Computed effective hole mass, Young's modulus and minimum direct gap of crystals of space group Cmcm

Tabulated are calculated effective hole mass, Young's modulus and minimum direct gap (PBEsol, the unnamed code) for 14 crystals of space group Cmcm.

| crystal | hole mass (mₑ) | Young's modulus (GPa) | minimum direct gap (eV) |
|---|---|---|---|
| Si | 0.296 | 116.98 | 0.49 |
| NaY2CuS4 | 0.640 | 81.36 | 0.95 |
| RbY2CuS4 | 0.640 | 85.53 | 1.04 |
| Y2TlCuS4 | 0.662 | 79.93 | 1.09 |
| YBiSeO2 | 0.574 | 91.85 | 1.95 |
| TlAg2I3 | 0.767 | 18.78 | 2.02 |
| KAg2I3 | 0.637 | 15.64 | 2.03 |
| RbAg2I3 | 0.652 | 15.45 | 2.09 |
| CsAg2I3 | 0.781 | 13.90 | 2.22 |
| Li2CrO4 | 1.926 | 69.06 | 2.47 |
| BaMgSO | 0.748 | 88.24 | 2.50 |
| CaTeO4 | 3.032 | 54.64 | 2.51 |
| SrBiIO2 | 1.714 | 58.11 | 3.23 |
| ZrAl2O5 | 1.126 | 203.24 | 4.94 |

Extremes of minimum direct gap: ZrAl2O5 at 4.94 eV and Si at 0.49 eV. Minimum direct gap and effective hole mass tend to increase together across the table.

An exception is KAg2I3: its minimum direct gap is larger than that of Y2TlCuS4 (2.03 eV against 1.09 eV), yet its effective hole mass is smaller (0.637 mₑ against 0.662 mₑ). Crystals that contain oxygen (6 in total) average 2.93 eV in minimum direct gap, the others 1.49 eV. BaMgSO and CaTeO4 match closely in minimum direct gap, at 2.50 eV and 2.51 eV, yet their effective hole masses are 0.748 mₑ and 3.032 mₑ.